### A table of crystals of space group Pa-3 with their density, formation energy and volume per atom

Here are 10 crystals of space group Pa-3 together with their density, formation energy and volume per atom. These values are calculated, not measured: the method is PBE, and the program is VASP. Note the difference in kind here: the mean atomic mass comes from the formula alone, not from the calculations.

```
crystal	density (g/cm³)	formation energy (eV/atom)	volume per atom (Å³)	mean atomic mass (u)
LiSb2	5.715	0.08	24.3	83
FeTe2	8.360	-0.14	20.6	104
BaSb2	4.462	-0.25	47.2	127
GaP	4.359	-0.25	19.2	50
CoSe2	7.207	-0.28	16.7	72
PdTe2	8.037	-0.29	24.9	121
PtP2	8.986	-0.72	15.8	86
SnTe2O6	4.824	-1.23	18.0	52
HfS2	6.484	-1.29	20.7	81
MgF2	3.309	-3.48	10.4	21
```

If we sort by volume per atom, BaSb2 comes out on top with 47.2 Å³ and MgF2 ends up last with 10.4 Å³. Comparing the columns, crystals with a higher mean atomic mass mostly have a larger volume per atom as well. A departure from this is found for PtP2 and GaP. Although the mean atomic mass of PtP2 is higher (86 u versus 50 u), its volume per atom is smaller (15.8 Å³ versus 19.2 Å³).